# Calculation of densities for crystals that contain bromine

The table lists the densities of 13 crystals that contain bromine, as calculated with PBE in the unnamed plane-wave code. Unlike the other columns, the mean atomic mass follows directly from the formula.

<table>
<tr><th>crystal</th><th>structure</th><th>density (g/cm³)</th><th>mean atomic mass (u)</th></tr>
<tr><td>PbBrCl</td><td>P-42_1m</td><td>4.812</td><td>108</td></tr>
<tr><td>BiSb2I2Br</td><td>P2_1</td><td>5.685</td><td>131</td></tr>
<tr><td>CsBr</td><td>CsCl type</td><td>4.177</td><td>106</td></tr>
<tr><td>Na2Li2AsBr</td><td>R3m</td><td>2.269</td><td>36</td></tr>
<tr><td>CsRbPtBr3Cl3</td><td>R3m</td><td>4.128</td><td>84</td></tr>
<tr><td>Na4MgTe2BrCl</td><td>I4mm</td><td>3.250</td><td>54</td></tr>
<tr><td>Rb2SnBr6</td><td>Fm-3m</td><td>3.835</td><td>85</td></tr>
<tr><td>Cs2RbBr3</td><td>I4/mmm</td><td>3.393</td><td>98</td></tr>
<tr><td>Hf2Si2PBr</td><td>P4mm</td><td>8.017</td><td>87</td></tr>
<tr><td>K2PdBr4</td><td>P4/mmm</td><td>3.324</td><td>72</td></tr>
<tr><td>Li2BrCl</td><td>P-3m1</td><td>2.824</td><td>32</td></tr>
<tr><td>La4Sb2BrClF4</td><td>Pmm2</td><td>5.973</td><td>83</td></tr>
<tr><td>Ag3Br2Cl</td><td>P-3m1</td><td>5.994</td><td>86</td></tr>
</table>

For Hf2Si2PBr a density of 8.017 g/cm³ was obtained, the highest in the set, and for Na2Li2AsBr one of 2.269 g/cm³, the lowest. Crystals with a higher density tend to have a higher mean atomic mass as well. An exception is found in La4Sb2BrClF4 and Cs2RbBr3: the density of La4Sb2BrClF4 is higher (5.973 g/cm³ against 3.393 g/cm³), yet its mean atomic mass is lower (83 u against 98 u). Although the atoms of Cs2RbBr3 are heavier on average, its density is lower than that of La4Sb2BrClF4. The reason is that more room is taken up per atom in Cs2RbBr3, 48.20 Å³ compared with 22.95 Å³, and density is given by the mean atomic mass over the volume per atom. Hf2Si2PBr and PbBrCl also depart from the tendency. Although a higher density is obtained for Hf2Si2PBr (8.017 g/cm³, compared with 4.812 g/cm³ for PbBrCl), its mean atomic mass of 87 u is lower than the 108 u found for PbBrCl. The atoms of PbBrCl take up more room than those of Hf2Si2PBr, with a volume per atom of 37.10 Å³ against 18.09 Å³. This is why PbBrCl is the less dense of the two even though its atoms are heavier, density being the mean atomic mass divided by the volume per atom. The volumes given by PBE usually exceed measured values slightly. As a result, the densities are slightly too low.